I calculated the density and volume per atom of 10 crystals of space group I4/mmm that contain nickel with MACE-MPA-0 in MACE 0.3.16 and list the results in the table below. The column of mean atomic masses reflects only the composition given by each formula, not the calculations.

| crystal | density (g/cm³) | mean atomic mass (u) | volume per atom (Å³) |
|---|---|---|---|
| NiAgSn | 8.84 | 95.1 | 17.9 |
| ScNi2Si2 | 5.19 | 43.7 | 14.0 |
| TiAl2Ni | 4.84 | 40.1 | 13.8 |
| ZrNi2Si2 | 6.40 | 53.0 | 13.7 |
| Ni5Pd3 | 9.99 | 76.6 | 12.7 |
| NiCu2 | 8.86 | 61.9 | 11.6 |
| CoNi2Cu2 | 8.85 | 60.7 | 11.4 |
| Co2NiCu | 8.91 | 60.0 | 11.2 |
| Ni | 8.93 | 58.7 | 10.9 |
| LuNi2B2C | 8.58 | 54.3 | 10.5 |

I observe a tendency for the density to increase along with the mean atomic mass, with some exceptions. Compare NiAgSn and Ni. The mean atomic mass of NiAgSn is higher (95.1 u against 58.7 u), but its density is lower (8.84 g/cm³ against 8.93 g/cm³), contrary to the tendency. Ni5Pd3 shows the highest density in the table, 9.99 g/cm³, while TiAl2Ni shows the lowest, 4.84 g/cm³.